### Calculated band gaps of crystals that contain magnesium

To get a feel for how such data can be read, we start from a table of 11 crystals that contain magnesium. Their band gaps were calculated with PBE+D3 in CP2K. It is important to know that the atomic positions and cell shapes came from an earlier relaxation with PBEsol. One column needs no calculation at all: the mean atomic mass comes straight from the formula of each crystal.

| crystal | structure | band gap (eV) | mean atomic mass (u) |
|---|---|---|---|
| Mg4Zn3O7 | C2/m | 2.53 | 28.95 |
| MgGeN2 | R-3m | 2.39 | 31.24 |
| MgZnO2 | P-4m2 | 1.87 | 30.42 |
| MgZn3Te4 | I-42m | 1.49 | 91.36 |
| MgZnCdO3 | P3m1 | 1.12 | 41.68 |
| Mg2Zn2CdO5 | R3m | 0.69 | 37.18 |
| MgZnCd3O5 | Cm | 0.26 | 50.69 |
| Mg2ZnCdO4 | P4/mmm | 0.26 | 36.30 |
| MgSb2 | P2_1/m | 0.00 | 89.27 |
| MgPb2 | P-6m2 | 0.00 | 146.23 |
| MgGeAsP | R3m | 0.00 | 50.71 |

The mean atomic mass and the band gap generally move in opposite directions here: where the mean atomic mass is higher, the band gap is usually smaller. Not every pair follows the trend, however. MgZn3Te4 has a higher mean atomic mass than Mg2ZnCdO4, with 91.36 u compared with 36.30 u, but its band gap of 1.49 eV is larger than the 0.26 eV of Mg2ZnCdO4.